Calculated energy above the bulk, mean nearest-neighbour distance and layer spacing for sheets that contain selenium

Listed below are the energy above the bulk, mean nearest-neighbour distance and layer spacing of 14 sheets that contain selenium, as calculated with rev-vdW-DF2 in VASP 6.6.1.

```
crystal        form  energy above the bulk (J/m²)  mean nearest-neighbour distance (Å)  layer spacing (Å)
PtSeS      5 layers                           0.5                                 2.46               4.94
HfPtSe2S2  2 layers                           0.4                                 2.48               5.96
Hf4Se3S5   2 layers                           0.3                                 2.57               6.02
NbSbSe4    2 layers                           0.3                                 2.60               6.16
HfSnSe4    3 layers                           0.3                                 2.69               6.20
W2SeS3     3 layers                           0.4                                 2.43               6.31
HfTeSe     2 layers                           0.3                                 2.74               6.48
WSe2       3 layers                           0.4                                 2.55               6.56
GaInSe2    3 layers                           0.3                                 2.58               8.22
GeSn3Se4   2 layers                           0.5                                 2.76               8.29
GaSbTeSe2  2 layers                           0.3                                 2.73               9.52
SnPbTeSe2  2 layers                           0.4                                 2.86               9.96
Bi2Te2Se   2 layers                           0.4                                 3.04              10.04
SnBiSbSe4  2 layers                           0.4                                 2.91              13.07
```

On the whole, a larger mean nearest-neighbour distance tends to come with a larger layer spacing. An exception: Hf4Se3S5 has a mean nearest-neighbour distance of 2.57 Å and W2SeS3 one of 2.43 Å, so the mean nearest-neighbour distance of Hf4Se3S5 is larger. Even so, the layer spacing of Hf4Se3S5 (6.02 Å) is smaller than that of W2SeS3 (6.31 Å). The mean nearest-neighbour distance is largest for Bi2Te2Se (3.04 Å) and smallest for W2SeS3 (2.43 Å).